Table of crystals of three elements with their computed density of states near the Fermi level, volume per atom and formation energy

For 6 crystals of three elements we calculated the density of states near the Fermi level, volume per atom and formation energy with PBE in SIESTA, and the table collects the results. The mean atomic mass is just the formula's atomic masses averaged, so it is not an output of the calculations.

```
crystal           DOS within 0.2 eV of the Fermi level (states/eV per atom)  volume per atom (Å³)  mean atomic mass (u)  formation energy (eV/atom)
GaBi3Br3 (Pm-3m)                                                        0.5                33.675                   134                      -0.295
WSiGe (P4/nmm)                                                          0.2                14.678                    95                      -0.109
Ni2CuSn (Ama2)                                                          0.6                13.596                    75                      -0.069
TaCo2Ir (P4/mmm)                                                        0.8                13.129                   123                      -0.377
Cu7SiGe (P3m1)                                                          0.2                12.449                    61                      -0.018
Nb2Si3C5 (R3m)                                                          0.4                12.124                    33                      -0.006
```

The mean atomic mass and the volume per atom mostly go up together here. Where the mean atomic mass is higher, the volume per atom is usually larger too. Not every pair fits. For TaCo2Ir the mean atomic mass is 123 u and for WSiGe it is 95 u, so TaCo2Ir is ahead there. Its volume per atom, however, is smaller: 13.129 Å³ for TaCo2Ir, 14.678 Å³ for WSiGe. If we split the table, the 3 crystals that contain silicon average 13.084 Å³ in volume per atom, and the others average 20.133 Å³.